Using Quantum ESPRESSO with PBE, we calculated the net spin moment per atom and formation energy of 21 crystals of three elements. The table summarizes the values. The mean atomic mass in the table is not a result of the calculations. It follows directly from the formula.

```json
[
  {"crystal": "Co3Bi2S2", "structure": "C2/m", "net moment per atom (μB)": 0.14, "mean atomic mass (u)": 94.13, "formation energy (eV/atom)": -0.2139},
  {"crystal": "MnFeF4", "structure": "Cmmm", "net moment per atom (μB)": 0.17, "mean atomic mass (u)": 31.13, "formation energy (eV/atom)": -2.1497},
  {"crystal": "VBrN", "structure": "Cmmm", "net moment per atom (μB)": 0.19, "mean atomic mass (u)": 48.28, "formation energy (eV/atom)": -0.3972},
  {"crystal": "CdNi2O4", "structure": "I4_1/amd", "net moment per atom (μB)": 0.28, "mean atomic mass (u)": 41.97, "formation energy (eV/atom)": -0.8240},
  {"crystal": "CuPd2Rh3", "structure": "P-62m", "net moment per atom (μB)": 0.34, "mean atomic mass (u)": 97.52, "formation energy (eV/atom)": 0.1128},
  {"crystal": "CoCuAg2", "structure": "P-6m2", "net moment per atom (μB)": 0.45, "mean atomic mass (u)": 84.55, "formation energy (eV/atom)": 0.2994},
  {"crystal": "VCrO4", "structure": "Cmmm", "net moment per atom (μB)": 0.50, "mean atomic mass (u)": 27.82, "formation energy (eV/atom)": -2.1475},
  {"crystal": "CoNiCu2", "structure": "Cmmm", "net moment per atom (μB)": 0.54, "mean atomic mass (u)": 61.18, "formation energy (eV/atom)": 0.1363},
  {"crystal": "Sc2MnSe4", "structure": "spinel", "net moment per atom (μB)": 0.71, "mean atomic mass (u)": 65.82, "formation energy (eV/atom)": -1.3533},
  {"crystal": "Co5CuAg6", "structure": "P3m1", "net moment per atom (μB)": 0.75, "mean atomic mass (u)": 83.79, "formation energy (eV/atom)": 0.2718},
  {"crystal": "FeNi2Pt3", "structure": "Pmmm", "net moment per atom (μB)": 0.93, "mean atomic mass (u)": 126.41, "formation energy (eV/atom)": -0.1566},
  {"crystal": "LiMnF3", "structure": "Pccn", "net moment per atom (μB)": 1.00, "mean atomic mass (u)": 23.77, "formation energy (eV/atom)": -2.6540},
  {"crystal": "LiMnF3", "structure": "R-3", "net moment per atom (μB)": 1.00, "mean atomic mass (u)": 23.77, "formation energy (eV/atom)": -2.6395},
  {"crystal": "Co2RhIr", "structure": "R-3m", "net moment per atom (μB)": 1.04, "mean atomic mass (u)": 103.25, "formation energy (eV/atom)": 0.0614},
  {"crystal": "CrPtAs", "structure": "P-62m", "net moment per atom (μB)": 1.06, "mean atomic mass (u)": 107.33, "formation energy (eV/atom)": -0.1179},
  {"crystal": "MgMnO2", "structure": "Cm", "net moment per atom (μB)": 1.25, "mean atomic mass (u)": 27.81, "formation energy (eV/atom)": -1.8903},
  {"crystal": "MnNi2O3", "structure": "P-3m1", "net moment per atom (μB)": 1.26, "mean atomic mass (u)": 36.72, "formation energy (eV/atom)": -0.7418},
  {"crystal": "Fe2Rh2N", "structure": "P4/mmm", "net moment per atom (μB)": 1.32, "mean atomic mass (u)": 66.30, "formation energy (eV/atom)": 0.0400},
  {"crystal": "FeCo2Ge", "structure": "Heusler", "net moment per atom (μB)": 1.42, "mean atomic mass (u)": 61.59, "formation energy (eV/atom)": -0.1717},
  {"crystal": "Fe2Co2Ni3", "structure": "I4mm", "net moment per atom (μB)": 1.48, "mean atomic mass (u)": 57.95, "formation energy (eV/atom)": -0.0109},
  {"crystal": "Fe4PdRu", "structure": "Cmmm", "net moment per atom (μB)": 1.91, "mean atomic mass (u)": 71.81, "formation energy (eV/atom)": 0.1042}
]
```

Of the crystals in the table, Fe4PdRu has the largest net spin moment per atom, at 1.91 μB, and Co3Bi2S2 has the smallest, at 0.14 μB. There is no clear connection between the formation energy and the net spin moment per atom of these crystals.